## Table of density, volume per atom and formation energy for crystals that contain oxygen

The density, volume per atom and formation energy in this table belong to 13 crystals that contain oxygen and result from calculations with MACE-MPA-0+D3(BJ) in MACE. You do not need a calculation for the mean atomic mass, since the formula already gives it.

| crystal | mean atomic mass (u) | density (g/cm³) | volume per atom (Å³) | formation energy (eV/atom) |
|---|---|---|---|---|
| YIO (P4/nmm) | 77 | 5.371 | 23.89 | −3.0282 |
| La2SnPbO6 (R-3) | 70 | 7.165 | 16.22 | −2.5998 |
| BaZr2PbO6 (Fm-3m) | 62 | 6.939 | 14.91 | −3.0338 |
| Sr2ZrSnO6 (I4/m) | 48 | 5.802 | 13.77 | −3.0121 |
| GaInCu2O4 (P-3m1) | 47 | 6.168 | 12.64 | −1.3338 |
| Ba2CaTi4PbO12 (Fmm2) | 45 | 5.963 | 12.61 | −3.1153 |
| ZrHfTi2O8 (I-4m2) | 41 | 5.524 | 12.36 | −3.3485 |
| Zr3GeO8 (Amm2) | 40 | 5.838 | 11.24 | −3.0385 |
| TeSeO6 (P2_1/c) | 38 | 5.631 | 11.15 | −0.6906 |
| NaLaTi2O6 (P4/mmm) | 35 | 5.001 | 11.74 | −3.2641 |
| ScGaO3 (Pmn2_1) | 33 | 4.902 | 11.02 | −2.6987 |
| ScZn2Al3O8 (Cm) | 27 | 4.397 | 10.38 | −2.8143 |
| TiSi3O8 (Immm) | 22 | 4.217 | 8.54 | −2.9361 |

- La2SnPbO6 has the highest density in the table, 7.165 g/cm³, and TiSi3O8 has the lowest, 4.217 g/cm³.
- In general, a higher mean atomic mass goes with a higher density in this table.
- YIO and Ba2CaTi4PbO12 go against the tendency. The mean atomic mass of YIO is higher (77 u, compared with 45 u), and still its density is lower: 5.371 g/cm³ compared with 5.963 g/cm³.
- The volume per atom decides the comparison here. It reaches 23.89 Å³ in YIO but only 12.61 Å³ in Ba2CaTi4PbO12, so YIO ends up less dense even with its heavier atoms.
- Split the table into the 3 crystals that contain lead and the rest. The mean density is 6.689 g/cm³ in the first group and 5.285 g/cm³ in the second.